For 7 crystals that contain nickel, we calculated the volume per atom and formation energy with PET-OMat-S in UPET, and the results are collected below.

| crystal | volume per atom (Å³) | formation energy (eV/atom) |
|---|---|---|
| V2NiPtSi4 (Pm) | 13.9 | −0.39 |
| TiNi2Au (Heusler) | 13.6 | −0.32 |
| Al4NiCu3 (R3) | 13.2 | −0.30 |
| NbNi6Mo (Pmm2) | 12.1 | −0.20 |
| VCo2Ni2Mo (C2) | 11.8 | −0.08 |
| Fe2Co3Ni2Pt (R3m) | 11.7 | 0.03 |
| NiCu4 (C2/m) | 11.5 | 0.00 |

Crystals with a higher formation energy mostly show a smaller volume per atom, with some exceptions. Comparing Fe2Co3Ni2Pt and NiCu4 shows an exception. The formation energy is higher for Fe2Co3Ni2Pt (0.03 eV/atom) than for NiCu4 (0.00 eV/atom). The volume per atom, however, is larger for Fe2Co3Ni2Pt (11.7 Å³) than for NiCu4 (11.5 Å³). Of all the entries, V2NiPtSi4 comes out with the largest volume per atom (13.9 Å³) and NiCu4 with the smallest volume per atom (11.5 Å³).